Calculated minimum optical phonon frequency, volume per atom and elastic constant C33 of crystals that contain carbon

Calculated values (MACE-MPA-0, MACE 0.3.16) of the minimum optical phonon frequency, volume per atom and elastic constant C33 are tabulated for 9 crystals that contain carbon.

```
crystal           min. optical phonon at Γ (cm⁻¹)  volume per atom (Å³)  C33 (GPa)
HfMoCN (R3m)                                72.36                 11.03      339.1
Si6Ge3SnC4 (R3m)                            16.41                 14.75       95.4
HfMoCN (P-6)                                84.96                 11.89      444.8
B2SeC (I-42d)                              204.15                 10.24      343.6
Ga2CO (P3m1)                                95.10                 12.68      214.6
HfSiC2 (R3m)                                65.94                 13.45      288.0
GeSn2C (P-4m2)                              91.95                 22.25      112.1
CrMoC2 (P-3m1)                             159.73                  9.48      739.9
LaNdB4C4 (P4/m)                            101.01                 11.21      241.5
```

The minimum optical phonon frequency of B2SeC, 204.15 cm⁻¹, is the highest minimum optical phonon frequency in the table. At the other end stands Si6Ge3SnC4 with 16.41 cm⁻¹. Where the volume per atom is larger, the minimum optical phonon frequency is mostly lower. Against the tendency, the minimum optical phonon frequency of Ga2CO is higher than that of HfMoCN (R3m) (95.10 cm⁻¹ against 72.36 cm⁻¹), although Ga2CO has the larger volume per atom (12.68 Å³ against 11.03 Å³). A further exception is found for GeSn2C and HfSiC2: GeSn2C has the larger volume per atom (22.25 Å³ against 13.45 Å³), yet its minimum optical phonon frequency is higher than that of HfSiC2 (91.95 cm⁻¹ against 65.94 cm⁻¹).